PBE calculations in Quantum ESPRESSO give the formation energy and minimum direct gap of the 12 crystals that contain phosphorus listed here. Unlike the other columns, the mean atomic mass comes from the formula alone.

| crystal | structure | formation energy (eV/atom) | mean atomic mass (u) | minimum direct gap (eV) |
|---|---|---|---|---|
| Li3PO4 | Pmn2_1 | -2.4150 | 14.47 | 6.051 |
| WP2O8 | Pnnm | -1.9856 | 33.98 | 1.744 |
| BaCu2PBr | I4mm | -0.7738 | 75.06 | 0.702 |
| ScInPN | P3m1 | -0.6464 | 51.19 | 0.985 |
| Al7GaAs4P4 | Pmm2 | -0.5321 | 42.64 | 1.279 |
| Al3Ga3As2P4 | Pmm2 | -0.4846 | 46.99 | 1.446 |
| Al2GaAs2P | Cm | -0.4783 | 50.75 | 1.577 |
| AlGa2InP4 | R3m | -0.4058 | 50.64 | 0.898 |
| Ga5As4P | I-4m2 | -0.3566 | 67.93 | 0.409 |
| Ga2InAsP2 | Imm2 | -0.3263 | 65.19 | 0.464 |
| Al2In2SbAs2P | Pmm2 | -0.2897 | 73.27 | 0.376 |
| Mg3Zn3P4 | P-43m | -0.2798 | 39.30 | 0.748 |

Of all entries, Li3PO4 has the largest minimum direct gap (6.051 eV) and Al2In2SbAs2P the smallest (0.376 eV). The minimum direct gap mostly falls as the mean atomic mass rises: a higher mean atomic mass tends to mean a smaller minimum direct gap. Al2GaAs2P and Mg3Zn3P4 run against this: Al2GaAs2P has the higher mean atomic mass (50.75 u against 39.30 u), yet its minimum direct gap is larger (1.577 eV against 0.748 eV).